Films that contain carbon: band gap, electron affinity and ionisation energy

This covers 12 films that contain carbon. For each one the table gives band gap, electron affinity and ionisation energy, calculated with r2SCAN in VASP 6.6.1. I didn't relax the structures with the method used here. They had been relaxed with PBEsol beforehand.

| crystal | crystal structure | film | band gap (eV) | electron affinity (eV) | ionisation energy (eV) |
|---|---|---|---|---|---|
| Si4GeC(11-20) | P3m1 | 3.6 Å | 0.66 | 4.47 | 5.1 |
| Ge7C(11-20) | P3m1 | 3.8 Å | 0.52 | 4.40 | 4.9 |
| SiGe5C6(10-10) | P31m | 14.3 Å | 0.38 | 4.23 | 4.6 |
| SiC3(11-20) | R3m | 4.2 Å | 0.70 | 4.09 | 4.8 |
| NbSi2C3(11-20) | P3m1 | 6.3 Å | 0.23 | 4.09 | 4.3 |
| TaSi3C4(11-20) | P3m1 | 6.3 Å | 0.62 | 4.08 | 4.7 |
| CO2(0001) | P3_121 | 4.6 Å | 6.10 | 3.61 | 9.7 |
| SiC(10-10) | wurtzite | 10.7 Å, H-capped | 3.13 | 2.02 | 5.2 |
| SnC(110) | zinc blende | 3.6 Å, H-capped | 3.32 | 1.81 | 5.1 |
| Li4PC2N3(110) | Amm2 | 8.0 Å | 3.36 | 1.73 | 5.1 |
| LaCO(010) | C2/m | 7.9 Å | 3.18 | 1.54 | 4.7 |
| Rb4PdPtC4(010) | C2/m | 10.7 Å | 1.19 | 0.95 | 2.1 |

Band gap and electron affinity tend to go opposite ways. Where the band gap is larger, the electron affinity is usually smaller. Compare CO2(0001) with Rb4PdPtC4(010). CO2(0001) has a larger band gap (6.10 eV against 1.19 eV). Its electron affinity, though, is larger: 3.61 eV against 0.95 eV. Si4GeC(11-20) does not follow the tendency either, compared with NbSi2C3(11-20). Its band gap is larger, at 0.66 eV against 0.23 eV. Its electron affinity is larger, though, at 4.47 eV against 4.09 eV. For band gap, CO2(0001) is at the top with 6.10 eV. NbSi2C3(11-20) is at the bottom with 0.23 eV. The 6 crystals that contain silicon have a mean band gap of 0.95 eV. The others average 2.94 eV.